### Point defects in crystals that contain zinc: calculated substitution energy and density of states near the Fermi level

The substitution energy and density of states near the Fermi level given here for 9 point defects in crystals that contain zinc are results of PBEsol calculations run in Quantum ESPRESSO 7.5.

<table>
<tr><th>crystal</th><th>crystal structure</th><th>defect</th><th>substitution energy (eV)</th><th>DOS within 0.4 eV of the Fermi level (states/eV per atom)</th></tr>
<tr><td>ZnCuO2</td><td>P3m1</td><td>P-doped, cell of 36 atoms</td><td>1.8</td><td>0.6</td></tr>
<tr><td>LiZn3CdPt3</td><td>P-4m2</td><td>Na-doped, cell of 32 atoms</td><td>1.4</td><td>0.3</td></tr>
<tr><td>Hf2ZnCuSi4</td><td>P-4m2</td><td>Cd-doped, cell of 32 atoms</td><td>1.1</td><td>0.2</td></tr>
<tr><td>ZnNiSb</td><td>half-Heusler</td><td>Au-doped, cell of 24 atoms</td><td>0.5</td><td>0.3</td></tr>
<tr><td>LaZnPt2</td><td>P6_3/mmc</td><td>In-doped, cell of 24 atoms</td><td>0.4</td><td>0.5</td></tr>
<tr><td>CaZn2Sb2</td><td>P-3m1</td><td>Te-doped, cell of 30 atoms</td><td>-0.1</td><td>0.2</td></tr>
<tr><td>MgZn2</td><td>cubic Laves</td><td>Hf-doped, cell of 24 atoms</td><td>-0.3</td><td>0.3</td></tr>
<tr><td>Mg5Zn</td><td>P2/m</td><td>Ag-doped, cell of 24 atoms</td><td>-0.3</td><td>0.4</td></tr>
<tr><td>YZn</td><td>CsCl type</td><td>Ga-doped, cell of 32 atoms</td><td>-0.7</td><td>0.9</td></tr>
</table>

Within this table, the density of states near the Fermi level cannot be read from the substitution energy. Among these crystals, the substitution energy is highest for P-doped ZnCuO2 (1.8 eV) and lowest for Ga-doped YZn (-0.7 eV).